This table holds the volume per atom, elastic constant C33, elastic constant C11 and minimum direct gap of 8 crystals of space group I-4m2. All values were computed in the unnamed code at the PBEsol level.

```
crystal      volume per atom (Å³)  C33 (GPa)  C11 (GPa)  minimum direct gap (eV)
Mg2Zn2CdTe5                 31.27         57       68.1                     1.34
Al3BiAs2                    25.58         88      111.5                     0.55
Mg2Zn2HgSe5                 25.07         71       86.1                     0.89
Al2InAs2P                   23.59        100      127.5                     1.18
AlGa2As3                    22.73        109      134.1                     0.83
AlGa2P3                     20.24        132      162.2                     1.67
Si4PbC5                     11.63        318      426.5                     0.78
AlGa2N3                     11.07        272      374.6                     2.38
```

No crystal here has an elastic constant C11 above that of Si4PbC5, which is 426.5 GPa, and none has one below that of Mg2Zn2CdTe5, which is 68.1 GPa. The order by elastic constant C33 and the order by elastic constant C11 are identical for every crystal in the table. Replacing one element by the next heavier one of its group lowers the elastic constant C11 each time: AlGa2N3 374.6 GPa, AlGa2P3 162.2 GPa, AlGa2As3 134.1 GPa.